**Gap between filled and empty levels and maximum atomic spin moment in point defects in crystals that contain silicon**

Below are gap between filled and empty levels and maximum atomic spin moment for 11 point defects in crystals that contain silicon. The values come from HSE06@PBE calculations run in GPAW. These calculations used structures already relaxed with PBEsol.

\begin{tabular}{lrrrr}
\hline
crystal & crystal structure & defect & gap between filled and empty levels (eV) & max. spin moment of an atom (μB) \\
\hline
CsRbSiAs2 & Ima2 & Sn-doped, cell of 30 atoms & 0.706 & 0.16 \\
Si5GeN8 & I-4 & N vacancy (next to 1 Ge and 2 Si), cell of 27 atoms & 1.028 & 0.17 \\
Si2N2O & Cmc2\_1 & Cl-doped, cell of 30 atoms & 1.121 & 0.17 \\
Si3Ge3N8 & Pm & 12.5\% O & 1.127 & 0.20 \\
SiGeN2O & P2\_1 & N vacancy (next to 1 Ge and 2 Si), cell of 29 atoms & 1.330 & 0.14 \\
SnSiO4 & P-42\_1m & 12.5\% N & 1.739 & 0.26 \\
In2Si2O7 & C2/m & 7.14\% N & 2.318 & 0.26 \\
MgSiO3 & C2/c & 8.33\% N & 2.975 & 0.28 \\
Si2GeO6 & C2 & 4.17\% N & 3.103 & 0.29 \\
SiO2 & P4\_2/mnm & F interstitial, cell of 25 atoms & 3.349 & 0.38 \\
MgZnSi2O6 & R3 & F interstitial, cell of 41 atoms & 3.574 & 0.37 \\
\hline
\end{tabular}

0.38 μB for the F interstitial in SiO2 is the largest maximum atomic spin moment listed. The smallest is 0.14 μB, for the N vacancy in SiGeN2O. Maximum atomic spin moment and gap between filled and empty levels tend to rise together. A larger maximum atomic spin moment usually comes with a larger gap between filled and empty levels. The tendency does not always hold. For the N vacancy in Si5GeN8, the maximum atomic spin moment is larger than for the N vacancy in SiGeN2O (0.17 μB against 0.14 μB), and still its gap between filled and empty levels is smaller (1.028 eV against 1.330 eV). Of the crystals listed, 4 contain nitrogen. For them the maximum atomic spin moment averages 0.17 μB. The remaining crystals average 0.29 μB.